The table below lists elastic constant C44, linear thermal expansion coefficient at 300 K, longitudinal speed of sound and density for 7 crystals that contain antimony, all calculated with PET-OMAD-S in UPET 0.3.1.

| crystal | structure | C44 (GPa) | linear thermal expansion at 300 K (×10⁻⁶/K) | longitudinal speed of sound (km/s) | density (g/cm³) |
|---|---|---|---|---|---|
| LuPdSb | half-Heusler | 40 | 13.22 | 3.8 | 10.0 |
| NbFeSb | half-Heusler | 56 | 8.91 | 5.3 | 8.8 |
| YNiSb | half-Heusler | 49 | 10.64 | 4.9 | 7.3 |
| MgAgSb | half-Heusler | 29 | 20.02 | 3.6 | 6.2 |
| InAlSb2 | P3m1 | 20 | 2.06 | 3.9 | 5.0 |
| Al2InSbAs2 | I-4m2 | 38 | 5.01 | 4.6 | 4.6 |
| Al3Sb2P | P3m1 | 26 | 2.87 | 5.1 | 3.8 |

In most cases the crystal with the higher elastic constant C44 also has the higher density. NbFeSb and LuPdSb don't fit this. The elastic constant C44 of NbFeSb is higher (56 GPa vs. 40 GPa), but its density of 8.8 g/cm³ is lower than the 10.0 g/cm³ of LuPdSb. If we group the 3 crystals that contain aluminium on their own, their density averages 4.5 g/cm³. The others average 8.1 g/cm³.